## Computed ionisation energy, band gap and electron affinity for a set of films with (11-20) faces that contain oxygen

The table below lists the ionisation energy, band gap and electron affinity of 9 films with (11-20) faces that contain oxygen. All values were calculated with LDA in GPAW. All calculations used structures that had been relaxed beforehand with PBE.

```
crystal          crystal structure                    film  ionisation energy (eV)  band gap (eV)  electron affinity (eV)
LiNbO2(11-20)             P6_3/mmc                   7.3 Å                    3.37          0.341                     3.0
Y2Te2O(11-20)                P-6m2                   8.0 Å                    4.49          0.819                     3.7
LiO(11-20)                P6_3/mmc                   7.9 Å                    4.83          1.752                     3.1
MgZnO2(11-20)                  R3m                   6.5 Å                    6.02          1.950                     4.1
Li2WGeO6(11-20)                R-3                  10.1 Å                    6.88          2.061                     4.8
AlGaO3(11-20)                  R3c                   9.9 Å                    7.42          2.070                     5.4
ZnBeO2(11-20)                 P3m1                   7.4 Å                    6.39          2.406                     4.0
Be3Se2O(11-20)                   –  11 Å, O at the surface                    5.05          3.139                     1.9
Al2O3(11-20)                   R-3                   4.8 Å                    7.29          3.297                     4.0
```

At the upper end of the band gap values is Al2O3(11-20), with 3.297 eV. At the lower end is LiNbO2(11-20), with 0.341 eV. The band gap and the ionisation energy mostly move in the same direction. A crystal with a larger band gap usually also has a higher ionisation energy. Compare Be3Se2O(11-20) and Li2WGeO6(11-20): the band gap is larger for Be3Se2O(11-20) (3.139 eV as opposed to 2.061 eV), yet the ionisation energy of Be3Se2O(11-20) is lower, at 5.05 eV against 6.88 eV.